Mean nearest-neighbour distance and band gap in crystals of space group P-4m2

For 9 crystals of space group P-4m2, the mean nearest-neighbour distance and band gap given below were calculated with MS2, using GPAW 26.7.0.

| crystal | mean nearest-neighbour distance (Å) | band gap (eV) |
|---|---|---|
| Si2GeC | 2.08 | 0.000 |
| Na2InCuP2 | 2.71 | 0.434 |
| TiGeO4 | 1.86 | 2.238 |
| ZrGeO4 | 1.95 | 1.305 |
| HfGeO4 | 1.95 | 1.290 |
| SiC3 | 1.69 | 1.740 |
| Si2GeSn | 2.47 | 0.649 |
| Na2LiInP2 | 2.71 | 0.958 |
| Ge3C | 2.16 | 0.000 |

In the series TiGeO4 2.238 eV, ZrGeO4 1.305 eV, HfGeO4 1.290 eV, in which one element is replaced by the next member of its group, the band gap falls at each step. The band gap tends to fall as the mean nearest-neighbour distance rises across the table. Contrary to this tendency, the band gap of Na2LiInP2 (0.958 eV) is larger than that of Si2GeC (0.000 eV), even though the mean nearest-neighbour distance of Na2LiInP2 (2.71 Å) is larger than that of Si2GeC (2.08 Å).